The table below lists the minimum direct gap and ionisation energy of 7 films with (110) faces, all calculated with PBE0 in the unnamed code. The structures used here come from an earlier relaxation with PBEsol, a different method from the one used for the values.

| crystal | crystal structure | film | minimum direct gap (eV) | ionisation energy (eV) |
|---|---|---|---|---|
| MgF2(110) | rutile | 13.1 Å | 9.0 | 10.932 |
| Si2N2O(110) | Cmc2_1 | 4.7 Å | 5.8 | 8.065 |
| SiGeO4(110) | I4_1md | 8.6 Å | 5.7 | 10.199 |
| ScAlN2(110) | P4/mmm | 17.2 Å | 2.9 | 4.503 |
| ScInN2(110) | P4/mmm | 4.5 Å | 2.2 | 4.440 |
| InAs(110) | zinc blende | 19.4 Å | 1.6 | 5.540 |
| ScNiSb(110) | half-Heusler | 19.2 Å | 1.2 | 4.261 |

Of all the crystals here, MgF2(110) has the largest minimum direct gap, at 9.0 eV, and ScNiSb(110) the smallest minimum direct gap, at 1.2 eV. The ionisation energy and the minimum direct gap move together for most of these crystals, a higher ionisation energy generally coming with a larger minimum direct gap. One pair that breaks the pattern is SiGeO4(110) and Si2N2O(110). Although SiGeO4(110) has a higher ionisation energy (10.199 eV, compared with 8.065 eV for Si2N2O(110)), its minimum direct gap is smaller (5.7 eV, compared with 5.8 eV). A mean minimum direct gap of 2.1 eV for the 3 crystals that contain scandium compares with 5.5 eV for all the others.